### Table of band gaps for crystals of two elements

We calculated the band gaps of 11 crystals of two elements with G0W0@r2SCAN in VASP. The results are collected in the table. The structures used here had been relaxed with HSE06+D3 in a previous step. The mean atomic mass is not a calculated result but follows directly from the formula.

```
crystal  structure  mean atomic mass (u)  band gap (eV)
HgI         I4/mmm                163.75          2.998
GeI3           R-3                113.33          3.910
HgF         I4/mmm                109.79          3.601
InSe      P6_3/mmc                 96.90          1.499
AuCl3       P2_1/c                 75.83          3.624
Se2C          Pa-3                 56.65          5.175
GeCl3          R-3                 44.75          6.766
AsCl5         C2/m                 42.03          3.110
RuO4          C2/c                 33.01          5.603
SO2           Aea2                 21.35          7.034
CO2         rutile                 14.67         10.798
```

Of the crystals listed, CO2 has the largest band gap (10.798 eV) and InSe the smallest (1.499 eV). As a tendency, the band gap is smaller for the crystals with a higher mean atomic mass. GeI3 and AsCl5 run against this tendency. The mean atomic mass is 113.33 u for GeI3 and 42.03 u for AsCl5, but the band gap of GeI3, 3.910 eV, is larger than that of AsCl5, 3.110 eV. Of the crystals in the table, 3 contain oxygen. Their mean band gap is 7.812 eV, while the others average 3.835 eV.